# Computed mean nearest-neighbour distance and band gap: films that contain oxygen

For 10 films that contain oxygen, mean nearest-neighbour distance and band gap were calculated with r2SCAN+rVV10, using the unnamed plane-wave code.

| crystal | crystal structure | film | mean nearest-neighbour distance (Å) | band gap (eV) |
|---|---|---|---|---|
| LiGaCo2O4(010) | C2/m | 4.2 Å | 1.8329 | 0.0 |
| Sr3SiO(100) | Pnma | 14.1 Å | 2.6366 | 0.2 |
| ScIn2Cu3O6(010) | C2/m | 4.9 Å | 1.8721 | 0.9 |
| NbVO5(010) | Cm | 3.7 Å | 1.7386 | 2.6 |
| HfTiO4(100) | C2/m | 15.4 Å | 1.9403 | 2.6 |
| Ba2YNbO6(110) | Fm-3m | 9.0 Å | 2.1492 | 2.6 |
| Y2O3(0001) | R-3c | 7.6 Å | 2.1537 | 3.3 |
| YVO4(101) | I4_1/a | 9.1 Å | 1.7967 | 3.4 |
| LiTaO3(11-20) | R3c | 5.2 Å | 1.8594 | 4.4 |
| SrTa2O6(11-20) | P-31m | 10.6 Å | 1.9717 | 4.7 |

The band gap is largest for SrTa2O6(11-20), at 4.7 eV, and smallest for LiGaCo2O4(010), at 0.0 eV. Here the mean nearest-neighbour distance says little about the band gap. With almost equal mean nearest-neighbour distance (1.8329 Å and 1.8594 Å), LiGaCo2O4(010) and LiTaO3(11-20) still differ in band gap, at 0.0 eV and 4.4 eV.